## Results of a calculation of density of states near the Fermi level and work function for films with (10-11) faces

We calculated the density of states near the Fermi level and work function of 6 films with (10-11) faces with LDA as implemented in CP2K 2026.2, and the table that follows reports the values obtained. The structures used here were not relaxed in the present calculations but had previously been relaxed with r2SCAN.

```
crystal      crystal structure    film  DOS within 0.2 eV of the Fermi level (states/eV per atom)  work function (eV)
VB2(10-11)              P6/mmm   3.9 Å                                                      0.351                5.29
MoB2(10-11)             P6/mmm  10.2 Å                                                      0.369                5.43
Ag(10-11)                 R-3m  12.3 Å                                                      0.284                4.88
TiB2(10-11)             P6/mmm  10.1 Å                                                      0.317                4.86
ZrO(10-11)               P-62m  10.4 Å                                                      0.287                3.51
Ti(10-11)               P6/mmm   6.8 Å                                                      1.884                3.93
```

Comparing the work function with the density of states near the Fermi level, we find no consistent pattern in these data. The density of states near the Fermi level of Ti(10-11), 1.884 states/eV per atom, is the highest in the set, whereas that of Ag(10-11), 0.284 states/eV per atom, is the lowest.